**Table of volume per atom, formation energy and density for crystals of space group Amm2**

Calculated volume per atom, formation energy and density for 10 crystals of space group Amm2. Method PET-MAD-S 1.6, program UPET.

```
crystal     volume per atom (Å³)  formation energy (eV/atom)  density (g/cm³)
Ca2AgPb                     28.9                      -0.493              5.7
GeSn4C3                     18.9                       0.775              6.4
ZrTiTa2Si2                  16.8                      -0.266              9.2
TiTaAl2                     16.3                      -0.369              7.2
TiTaSi4                     14.3                      -0.449              6.6
YIrC2                       13.4                      -0.447              9.4
TaNb4C3N2                   11.3                      -0.812              9.0
TaNb4N5                     10.9                      -1.369              9.5
AlGa2In3N6                  10.9                      -0.155              7.6
NaLiMg2F6                   10.3                      -3.509              3.1
```

The highest density belongs to TaNb4N5 (9.5 g/cm³) and the lowest to NaLiMg2F6 (3.1 g/cm³). The table gives no clear link between density and volume per atom. Density is the mean atomic mass divided by the volume per atom. With mass in u and volume in Å³, multiplying by 1.6605 gives g/cm³. Crystals that contain nitrogen: 3, mean density 8.7 g/cm³. All others: mean 6.8 g/cm³.